Table of density and lattice parameter a for a set of crystals with the Heusler structure

For 11 crystals with the Heusler structure, the density and lattice parameter a have been calculated with MACE-MPA-0, using MACE. The results are collected in the table below.

| crystal | density (g/cm³) | a (Å) |
|---|---|---|
| LiMg2Zn | 2.786 | 6.606 |
| Li2CuSb | 5.167 | 6.350 |
| Zn2GaSi | 5.641 | 6.456 |
| TiAlCo2 | 6.460 | 5.830 |
| LiPdSn2 | 7.363 | 6.814 |
| LaInAg2 | 8.114 | 7.270 |
| Ac2ZnSn | 8.135 | 8.047 |
| TbZn2Ga | 8.142 | 6.643 |
| TmLuIn2 | 9.256 | 7.439 |
| LiGa2Ir | 10.065 | 6.068 |
| TiNi2Au | 10.958 | 6.033 |

No clear relation between lattice parameter a and density is apparent in this table.